Table of mean nearest-neighbour distance and surface energy for films that contain scandium

SevenNet-l3i5 calculations in SevenNet supply the mean nearest-neighbour distance and surface energy for the 15 films that contain scandium of this table.

<table>
<tr><th>crystal</th><th>crystal structure</th><th>film</th><th>mean nearest-neighbour distance (Å)</th><th>surface energy (J/m²)</th></tr>
<tr><td>ScAs(001)</td><td>rock salt</td><td>8.1 Å</td><td>2.69</td><td>0.6</td></tr>
<tr><td>RbScO2(11-20)</td><td>P6_3/mmc</td><td>4.9 Å</td><td>2.20</td><td>0.8</td></tr>
<tr><td>Sc3AlInN5(110)</td><td>I4mm</td><td>4.4 Å</td><td>2.09</td><td>0.8</td></tr>
<tr><td>ScZn(110)</td><td>CsCl type</td><td>14.0 Å</td><td>2.84</td><td>0.8</td></tr>
<tr><td>ScCu(110)</td><td>CsCl type</td><td>9.2 Å</td><td>2.65</td><td>0.9</td></tr>
<tr><td>Sc6In2O(111)</td><td>Fm-3m</td><td>20.5 Å</td><td>2.43</td><td>0.9</td></tr>
<tr><td>MgSc2Al(110)</td><td>Heusler</td><td>7.3 Å</td><td>2.95</td><td>0.9</td></tr>
<tr><td>ScZnAlO4(11-20)</td><td>R3m</td><td>8.0 Å</td><td>1.91</td><td>1.1</td></tr>
<tr><td>Sc2TiSiO7(010)</td><td>Cm</td><td>4.3 Å</td><td>1.78</td><td>1.3</td></tr>
<tr><td>ScHf5(10-10)</td><td>P-62m</td><td>19.1 Å</td><td>3.13</td><td>1.5</td></tr>
<tr><td>ScTaFeRu(110)</td><td>P4mm</td><td>4.4 Å</td><td>2.44</td><td>1.5</td></tr>
<tr><td>ScRu(110)</td><td>CsCl type</td><td>13.6 Å</td><td>2.71</td><td>1.5</td></tr>
<tr><td>ScNbSi4(010)</td><td>Amm2</td><td>5.5 Å</td><td>2.54</td><td>1.8</td></tr>
<tr><td>Sc2Al2InN5(100)</td><td>C2/m</td><td>17.6 Å</td><td>2.07</td><td>2.1</td></tr>
<tr><td>Sc4AlGaN6(010)</td><td>C2/m</td><td>4.6 Å</td><td>2.10</td><td>2.4</td></tr>
</table>

The highest surface energy is found for Sc4AlGaN6(010) and the lowest for ScAs(001), with 2.4 J/m² and 0.6 J/m². Sorting the table by mean nearest-neighbour distance leaves the surface energy without a clear pattern. With almost equal mean nearest-neighbour distance, 2.09 Å for Sc3AlInN5(110) and 2.07 Å for Sc2Al2InN5(100), the two differ clearly in surface energy: 0.8 J/m² against 2.1 J/m².